The following table holds calculated maximum gap near the Fermi level, distance to the site's neighbours and substitution energy for 8 gallium-doped crystals that contain tin. We run all calculations with PBEsol in VASP.

| crystal | crystal structure | defect | max. gap near the Fermi level (eV) | mean distance to neighbours (Å) | substitution energy (eV) |
|---|---|---|---|---|---|
| HfSnO4 | Cmmm | Ga-doped, cell of 24 atoms | 2.432 | 2.02 | 7.43 |
| GeSn3O8 | Immm | Ga-doped, cell of 24 atoms | 1.136 | 2.01 | 1.51 |
| HfSiSn2O8 | Cmm2 | Ga-doped, cell of 48 atoms | 2.139 | 2.03 | 1.18 |
| Si2SnO6 | C2 | Ga-doped, cell of 36 atoms | 3.284 | 1.83 | 1.16 |
| SnSiO4 | Cmmm | Ga-doped, cell of 24 atoms | 2.480 | 1.98 | 0.61 |
| SnC | P3m1 | Ga-doped, cell of 30 atoms | 0.882 | 2.07 | 0.27 |
| Si7Sn | I-42m | Ga-doped, cell of 32 atoms | 0.279 | 2.41 | 0.16 |
| SiGeSnN4 | Cc | Ga-doped, cell of 28 atoms | 1.670 | 1.88 | -0.57 |

Crystals with a larger distance to the site's neighbours mostly have a smaller maximum gap near the Fermi level. Compare Ga-doped HfSnO4 with Ga-doped SiGeSnN4: Ga-doped HfSnO4 has the larger distance to the site's neighbours, 2.02 Å against 1.88 Å, while its maximum gap near the Fermi level of 2.432 eV is larger than the 1.670 eV of Ga-doped SiGeSnN4. Ga-doped HfSiSn2O8 and Ga-doped GeSn3O8 likewise go against it. With 2.03 Å, Ga-doped HfSiSn2O8 has a larger distance to the site's neighbours than Ga-doped GeSn3O8 with 2.01 Å, yet the maximum gap near the Fermi level of Ga-doped HfSiSn2O8 (2.139 eV) is larger than that of Ga-doped GeSn3O8 (1.136 eV).

The defects are neutral, and their energies refer to atoms exchanged with the pure elements.